# Data: density of states near the Fermi level and defect formation energy of point defects in crystals that contain magnesium

9 point defects in crystals that contain magnesium, density of states near the Fermi level and defect formation energy. All values calculated with r2SCAN in VASP.

| crystal | crystal structure | defect | DOS within 0.4 eV of the Fermi level (states/eV per atom) | defect formation energy (eV) |
|---|---|---|---|---|
| YMgAg | P-62m | Ag-on-Y antisite, cell of 27 atoms | 0.744 | 1.416 |
| MgNbPt2 | P4/mmm | Nb-on-Mg antisite, cell of 32 atoms | 0.520 | 1.638 |
| LaMgGa | P-62m | Mg vacancy, cell of 26 atoms | 0.489 | 1.488 |
| MgRuN2 | R3m | H interstitial, cell of 29 atoms | 0.412 | −0.499 |
| MgAl2 | I4/mmm | Al-on-Mg antisite, cell of 27 atoms | 0.379 | −0.068 |
| Mg7Zn | P-6m2 | Mg-on-Zn antisite, cell of 72 atoms | 0.323 | −0.019 |
| La2MgZn3Al4 | P-4m2 | Zn interstitial, cell of 31 atoms | 0.282 | 1.472 |
| MgAu | CsCl type | Mg-on-Au antisite, cell of 32 atoms | 0.273 | −0.324 |
| MgSi2B2 | Pnnm | Mg vacancy, cell of 29 atoms | 0.256 | 2.288 |

For these crystals, defect formation energy and density of states near the Fermi level are not related in any evident way.

The energies given are for neutral defects, with the pure elements as the source and sink of exchanged atoms.